**Band gaps for a set of crystals that contain iodine**

For 12 crystals that contain iodine we tabulate the band gaps. These are computed results, obtained with MS2 using GPAW 26.7.0. We take the structures as relaxed with r2SCAN, a separate method from the one behind the tabulated values. The mean atomic mass in the table is not a calculated result. It follows directly from the chemical formula.

\begin{tabular}{lrr}
\hline
crystal & mean atomic mass (u) & band gap (eV) \\
\hline
CsSnIBrCl (P4/mmm) & 98.8 & 0.25 \\
CsSnI2Cl (P4/mmm) & 108.2 & 0.32 \\
Cs2SnI4BrCl (I4mm) & 111.9 & 0.88 \\
RbGeI3 (R3m) & 107.8 & 0.90 \\
CsGeI3 (R3m) & 117.2 & 0.94 \\
CsGeIBr2 (Amm2) & 98.4 & 0.94 \\
KGeI3 (R3m) & 98.5 & 1.04 \\
NaGeI3 (R3m) & 95.3 & 1.08 \\
Ag2HgI4 (I-4) & 132.0 & 1.51 \\
TlPbI3 (Cmcm) & 158.5 & 2.32 \\
KTlPb2I6 (C2/m) & 141.9 & 2.42 \\
Na3ScI4F2 (I4/mmm) & 66.0 & 3.13 \\
\hline
\end{tabular}

Knowing the mean atomic mass of a crystal here tells us little about its band gap. The mean band gap is 0.67 eV among the 5 crystals that contain caesium and 1.77 eV among those that do not.